# Shear modulus, Poisson's ratio and lattice parameter a of crystals of space group F-43m that contain osmium

This table contains calculated values of the shear modulus, Poisson's ratio and lattice parameter a for 7 crystals of space group F-43m that contain osmium. The calculations were made with PET-MAD-S 1.6 in UPET 0.3.1.

```
crystal  shear modulus (GPa)  Poisson's ratio  a (Å)
LuYCuOs                 37.4            0.341   6.76
LuYAuOs                 36.9            0.347   6.90
LuYZnOs                 35.6            0.336   6.83
LuYAgOs                 34.5            0.340   6.92
YMgScOs                 31.7            0.339   6.88
LuYMgOs                 29.0            0.345   6.99
LaYMgOs                 20.2            0.351   7.22
```

- Where the shear modulus is higher, the lattice parameter a is usually smaller.
- An exception is LuYAuOs: its shear modulus is higher than that of LuYZnOs (36.9 GPa against 35.6 GPa), yet its lattice parameter a is larger (6.90 Å against 6.83 Å).
- Along LuYCuOs 6.76 Å, LuYAgOs 6.92 Å, LuYAuOs 6.90 Å, where only one element changes down a group, the lattice parameter a shows no steady trend.